### Maximum atomic spin moment and change in volume per atom for a set of point defects in crystals that contain nitrogen

Below are 12 point defects in crystals that contain nitrogen with their maximum atomic spin moment and change in volume per atom. Each value was calculated in VASP with PBEsol.

| crystal | crystal structure | defect | max. spin moment of an atom (μB) | change in volume (%) |
|---|---|---|---|---|
| TaWMoN3 | R3 | Mn-doped, cell of 24 atoms | 3.216 | −0.681 |
| Ga5InN6 | R3 | Ni-doped, cell of 24 atoms | 1.636 | −0.375 |
| Ge2SiN4 | R3m | Cr-doped, cell of 28 atoms | 1.807 | 0.108 |
| Mg4VN4 | P-43m | 12.5% C | 0.883 | 0.747 |
| AlN | P6_3/mmc | C-doped, cell of 48 atoms | 0.227 | 0.783 |
| MgGeN2 | P3m1 | In-doped, +2% biaxial strain in the (0001) plane, cell of 36 atoms | 0.258 | 0.883 |
| Nb2Cr2CN | P4mm | Al-doped, cell of 24 atoms | 0.048 | 1.037 |
| Ge3N4 | I-43d | C-doped, cell of 28 atoms | 0.355 | 1.037 |
| MgSiN2 | R3m | 12.5% C | 0.346 | 1.530 |
| SrSi6N8 | Imm2 | 12.5% C | 0.327 | 1.728 |
| SiGe2Sn3N8 | Pm | 12.5% C | 0.350 | 1.823 |
| GaAlN2 | Pmc2_1 | Hg-doped, cell of 32 atoms | 0.157 | 2.572 |

Among these crystals, the change in volume per atom of Hg-doped GaAlN2 is largest, at 2.572 %. The change in volume per atom of Mn-doped TaWMoN3 is smallest, at −0.681 %. In most cases, the maximum atomic spin moment is smaller where the change in volume per atom is larger. This is a tendency, not a rule. SiGe2Sn3N8 with 12.5% C is an exception. Its change in volume per atom is larger than that of C-doped AlN (1.823 % against 0.783 %). Yet its maximum atomic spin moment is larger: 0.350 μB against 0.227 μB. This also happens for SrSi6N8 with 12.5% C and Al-doped Nb2Cr2CN. SrSi6N8 with 12.5% C has a larger change in volume per atom than Al-doped Nb2Cr2CN (1.728 % vs. 1.037 %). Its maximum atomic spin moment is still larger than that of Al-doped Nb2Cr2CN (0.327 μB vs. 0.048 μB).